The table lists the band gap and volume per atom of 7 crystals of two elements, calculated with MS2 in VASP.

```
crystal    structure  band gap (eV)  volume per atom (Å³)
MgPd       CsCl type          0.000                  15.6
Li3As       P6_3/mmc          0.845                  15.6
WAs2          I4/mmm          0.000                  17.8
CeMg       CsCl type          0.000                  26.8
Na3Sb       P6_3/mmc          0.920                  28.5
CdSe        wurtzite          0.982                  28.7
AlSb     zinc blende          1.506                  29.4
```

The band gap and the volume per atom broadly increase together across the table. An exception is Li3As. With a larger band gap than CeMg (0.845 eV and 0.000 eV), it has the smaller volume per atom (15.6 Å³ and 26.8 Å³).